**A table of Fermi velocity and density of states near the Fermi level for crystals of two elements**

Using PBE+SOC in GPAW, we calculated the Fermi velocity and density of states near the Fermi level of 13 crystals of two elements, and the results are listed below. The geometries come from an earlier relaxation with PBEsol. The mean atomic mass is not a calculated result. It follows directly from the formula.

| crystal | structure | mean Fermi velocity (×10⁵ m/s) | DOS within 0.2 eV of the Fermi level (states/eV per atom) | mean atomic mass (u) |
|---|---|---|---|---|
| PdIr2 | I4/mmm | 3.833 | 1.22 | 164 |
| PtTe | WC type | 4.753 | 0.57 | 161 |
| Hf2Pd | I4/mmm | 4.683 | 0.60 | 154 |
| Ti2W | I4/mmm | 2.582 | 1.66 | 93 |
| AlAg | WC type | 9.954 | 0.24 | 67 |
| MoN | NiAs type | 6.825 | 0.47 | 55 |
| NbN | rock salt | 8.499 | 0.48 | 53 |
| Al3Ag | I4/mmm | 13.321 | 0.33 | 47 |
| Al3Ni | I4/mmm | 6.678 | 0.50 | 35 |
| TiSi2 | Immm | 5.970 | 0.46 | 35 |
| TiAl3 | I4/mmm | 4.721 | 0.43 | 32 |
| TiN | rock salt | 7.207 | 0.41 | 31 |
| Si3C | R3m | 7.471 | 0.21 | 24 |

Of all entries, Al3Ag has the highest Fermi velocity at 13.321 ×10⁵ m/s, and Ti2W has the lowest Fermi velocity at 2.582 ×10⁵ m/s. In most cases, the crystals with a higher Fermi velocity show a lower density of states near the Fermi level. Counterexample: NbN, Fermi velocity 8.499 ×10⁵ m/s, density of states near the Fermi level 0.48 states/eV per atom, against TiAl3, Fermi velocity 4.721 ×10⁵ m/s, density of states near the Fermi level 0.43 states/eV per atom. The Fermi velocity is higher for NbN, the density of states near the Fermi level higher. Splitting the table, the 4 entries that contain aluminium come out at a mean Fermi velocity of 8.668 ×10⁵ m/s, compared with 5.758 ×10⁵ m/s for the remainder.